A table of crystals of two elements with their densities

For 16 crystals of two elements, the table gives the densities. These are calculated values, obtained with PBE in VASP. Note the difference in origin: the mean atomic mass follows from the formula, while the other values were calculated.

```
crystal             density (g/cm³)  mean atomic mass (u)
AuIr (rock salt)               17.4                 194.6
Ge3F2 (P-3m1)                   3.7                  51.2
Nb2B (P6_3/mmc)                 7.8                  65.5
LiSb7 (Fm-3m)                   6.7                 107.4
Mg3Se (Cu3Au type)              2.9                  38.0
Na2Y (Immm)                     2.1                  45.0
RuSi5 (P6/mmm)                  4.4                  40.2
Al4Ni (P6/mmm)                  3.1                  33.3
CdTe (zinc blende)              5.5                 120.0
Al4Co (Cm)                      3.3                  33.4
SiB5 (Pmmm)                     2.3                  13.7
CsSe (rock salt)                3.6                 105.9
Cr3W (Cu3Au type)              10.8                  85.0
Ta4W (R-3m)                    16.9                 181.5
Pb3O (Fm-3m)                   10.8                 159.4
LaSe (rock salt)                6.4                 108.9
```

Of all the crystals in the table, AuIr has the highest density, 17.4 g/cm³, and Na2Y the lowest, 2.1 g/cm³. Crystals with a higher mean atomic mass mostly have a higher density as well. CdTe and Cr3W go against this. Although CdTe has the higher mean atomic mass of the two (120.0 u and 85.0 u), its density of 5.5 g/cm³ is lower than the 10.8 g/cm³ of Cr3W. CdTe is less dense than Cr3W because its atoms take up more room, 36.32 Å³ per atom against 13.10 Å³. This more than makes up for their greater mass.

PBE usually gives volumes slightly larger than measured, and so densities slightly too low.